### Calculated distance to the site's neighbours, maximum atomic spin moment and gap between filled and empty levels of bismuth-doped crystals

Using the unnamed code, we computed the distance to the site's neighbours, maximum atomic spin moment and gap between filled and empty levels of 6 bismuth-doped crystals at the rVV10 level. The results are listed in the table.

```
crystal     crystal structure                      defect  mean distance to neighbours (Å)  max. spin moment of an atom (μB)  gap between filled and empty levels (eV)
MoS2                      R3m  Bi-doped, cell of 36 atoms                           2.7159                               0.2                                     0.000
CuSiO3                   Pmma  Bi-doped, cell of 30 atoms                           2.1553                               0.6                                     0.000
SiS2                   P2_1/c  Bi-doped, cell of 36 atoms                           2.6354                               0.2                                     0.208
PdGeS3                   C2/m  Bi-doped, cell of 30 atoms                           2.6649                               0.2                                     0.102
MoO3                   P2_1/m  Bi-doped, cell of 32 atoms                           2.0845                               0.8                                     0.157
W2Mo2TeSe7                 Cm  Bi-doped, cell of 48 atoms                           2.9264                               0.1                                     0.034
```

- The maximum atomic spin moment and the distance to the site's neighbours are inversely correlated: where the maximum atomic spin moment is larger, the distance to the site's neighbours is usually smaller.
- Separating the 3 crystals that contain sulfur from the rest gives mean values of the maximum atomic spin moment of 0.2 μB and 0.5 μB, respectively.
- Of all entries, the maximum atomic spin moment is largest for Bi-doped MoO3, at 0.8 μB, and smallest for Bi-doped W2Mo2TeSe7, at 0.1 μB.